Results for crystals of four elements: Debye temperature, mean nearest-neighbour distance and longitudinal speed of sound

This table gives calculated values of the Debye temperature, mean nearest-neighbour distance and longitudinal speed of sound for 10 crystals of four elements. All values come from PET-OMat-S calculations run in UPET.

```
crystal,elastic Debye temperature (K),mean nearest-neighbour distance (Å),longitudinal speed of sound (km/s)
MnCr3AlGa (P4mm),538.4,2.4524,6.413
Ta2NbWMo2 (Cmm2),281.7,2.7768,4.760
AlIn2Sb2N (P3m1),183.8,2.4040,3.508
HfW2MoN4 (Pm),544.0,2.1955,6.476
Zn2Cd2SeS3 (P3m1),253.6,2.4414,4.311
Ga5InAs3P3 (P31m),330.6,2.4399,4.923
Al2Ga2Se3S3 (P1),277.4,2.3176,4.008
CaMnFeP2 (I-4m2),537.9,2.3845,6.245
Zr7HfC6N2 (C2/m),656.2,2.3200,7.668
HfTi2MoC4 (P2/m),711.7,2.1853,7.943
```

In most cases, the crystals whose longitudinal speed of sound is higher are also those whose Debye temperature is higher. Zn2Cd2SeS3 and Al2Ga2Se3S3 go against this tendency. The longitudinal speed of sound is 4.311 km/s for Zn2Cd2SeS3 and 4.008 km/s for Al2Ga2Se3S3, so it is higher for Zn2Cd2SeS3, but the Debye temperature of Zn2Cd2SeS3 is lower: 253.6 K compared with 277.4 K. Of all crystals in the table, HfTi2MoC4 has the highest Debye temperature (711.7 K), and AlIn2Sb2N has the lowest Debye temperature (183.8 K). The 3 crystals that contain hafnium have a mean Debye temperature of 637.3 K, the others one of 343.3 K.